### Ionisation energy, electron affinity and band gap of films with (110) faces that contain tellurium, calculated values

I computed the ionisation energy, electron affinity and band gap for 14 films with (110) faces that contain tellurium with PBE0@PBE, using GPAW, and collect the results in the following table. All structures were first relaxed with PBEsol, and I used them as they were.

```
crystal           crystal structure                     film  ionisation energy (eV)  electron affinity (eV)  band gap (eV)
BaTe(110)                         –  10 Å, Ba at the surface                     4.9                    1.92           2.98
Pb3Te2Se(110)                I4/mmm                    6.3 Å                     4.9                    2.89           2.04
Pb3TeSe2(110)                I4/mmm                   12.5 Å                     4.9                    3.16           1.78
Ge2SnPb3Te6(110)                  –  10 Å, Ge at the surface                     5.0                    3.69           1.34
BaSrTe2(110)                      –  10 Å, Sr at the surface                     5.2                    2.10           3.12
PbTe(110)                 rock salt                   13.6 Å                     5.3                    3.52           1.80
Zn2TeSe(110)                      –   8 Å, Te at the surface                     6.0                    2.70           3.28
BaPbTe2(110)                      –  10 Å, Pb at the surface                     6.0                    4.06           1.95
CdTe(110)               zinc blende                   11.5 Å                     6.0                    3.32           2.73
ZnTe(110)               zinc blende                    8.6 Å                     6.1                    2.62           3.45
ZnCdTe2(110)                  I-42d                    6.7 Å                     6.1                    3.08           3.00
SiTe2(110)                    I-42d                   20.0 Å                     6.2                    4.00           2.17
MgCdTe2(110)                  I-42d                    4.6 Å                     6.5                    2.67           3.83
BaCdTe2(110)                      –  10 Å, Cd at the surface                     6.6                    5.01           1.57
```

The band gap is largest for MgCdTe2(110), with 3.83 eV, and smallest for Ge2SnPb3Te6(110), with 1.34 eV. In most cases, the crystal with the larger band gap has the smaller electron affinity. Not every pair follows this. For SiTe2(110) the band gap is 2.17 eV and for Pb3TeSe2(110) it is 1.78 eV, so SiTe2(110) has the larger band gap, yet the electron affinity of SiTe2(110), 4.00 eV, is larger than that of Pb3TeSe2(110), 3.16 eV.